Calculations with MACE-MPA-0 in MACE supply the formation energy and minimum optical phonon frequency of the 10 crystals of space group I4/m that contain oxygen shown below.

```
crystal    formation energy (eV/atom)  min. optical phonon at Γ (cm⁻¹)
Ba2NbBiO6                     −2.5840                           −44.18
LaLu2AlO6                     −3.0922                          −266.76
TiSnPb2O6                     −1.9868                           −67.67
Mg2HfSnO6                     −2.4614                          −276.31
Sr2NbSbO6                     −2.5555                          −121.31
Sr2TiNbO6                     −3.1189                           −28.66
Sr2PtSeO6                     −1.6423                          −177.69
Ca2TaInO6                     −2.7963                          −162.79
Ca2HfRuO6                     −2.7102                          −130.36
Sr2RuSnO6                     −2.1018                           −70.86
```

Comparison of the minimum optical phonon frequency with the formation energy reveals no consistent tendency in either direction. Taking separately the 3 crystals that contain niobium, one obtains a mean minimum optical phonon frequency of −64.72 cm⁻¹. The remaining crystals give −164.63 cm⁻¹.

Negative values in the phonon table are to be read as imaginary frequencies, and their presence shows that the structure, in this form, is not stable. It should be borne in mind that such calculations do not establish whether all these crystals can be made. Some of them are purely hypothetical.